rev-vdW-DF2 calculations in VASP give the lattice parameter a and density shown below for 14 crystals of space group P4mm that contain oxygen. The mean atomic mass is taken from the formula rather than computed.

| crystal | mean atomic mass (u) | a (Å) | density (g/cm³) |
|---|---|---|---|
| MgGe2O3 | 36.26 | 3.732 | 4.0 |
| ScFeO3 | 29.76 | 3.512 | 4.1 |
| MgCu2O3 | 33.23 | 3.864 | 4.4 |
| CaSnO2 | 47.70 | 3.971 | 4.5 |
| MgSnO3 | 38.20 | 3.733 | 4.6 |
| Mg2CdGeO4 | 37.21 | 3.887 | 4.8 |
| MgCdSnO3 | 50.57 | 4.039 | 5.2 |
| SrSnBr2O2 | 66.36 | 3.861 | 5.3 |
| Cu2GeSnO4 | 47.80 | 3.782 | 5.6 |
| SrSnO2 | 59.58 | 4.189 | 5.8 |
| Cd3Sn5O8 | 66.17 | 3.944 | 6.0 |
| Zn2Cd3Sn3O8 | 59.51 | 4.022 | 6.0 |
| BaSnO2 | 72.01 | 4.318 | 6.5 |
| RuBiO3 | 71.61 | 4.067 | 9.3 |

- Values of lattice parameter a run from 3.512 Å (ScFeO3) up to 4.318 Å (BaSnO2).
- Where the density is higher, the lattice parameter a is usually larger too.
- One case against the tendency is Cu2GeSnO4 versus CaSnO2: density 5.6 g/cm³ against 4.5 g/cm³, but lattice parameter a 3.782 Å against 3.971 Å, so the lattice parameter a of Cu2GeSnO4 is smaller.
- The series CaSnO2 3.971 Å, SrSnO2 4.189 Å, BaSnO2 4.318 Å shows a lattice parameter a that rises at every step down the group.